Mean nearest-neighbour distance and formation energy for a set of crystals of three elements

Listed below are the mean nearest-neighbour distance and formation energy of 7 crystals of three elements, as calculated in VASP with r2SCAN.

```
crystal	structure	mean nearest-neighbour distance (Å)	formation energy (eV/atom)
Ba3ZnO	Pm-3m	2.9538	-1.15
Mg6AgSb	Amm2	2.9308	-0.09
CdHgAs4	F222	2.5361	-0.06
Ti7NbS8	P-6m2	2.4783	-1.60
SnSeS	Pc	2.4564	-0.40
SnPb2C	P3m1	2.4356	0.76
ZrV6N7	R-3	1.9461	-1.28
```

No clear connection between the mean nearest-neighbour distance and the formation energy can be discerned in these data. With values of 2.9538 Å and 2.9308 Å, Ba3ZnO and Mg6AgSb are nearly alike in mean nearest-neighbour distance, whereas their formation energy of -1.15 eV/atom and -0.09 eV/atom sets them clearly apart. The mean nearest-neighbour distance ranges from 1.9461 Å for ZrV6N7 to 2.9538 Å for Ba3ZnO.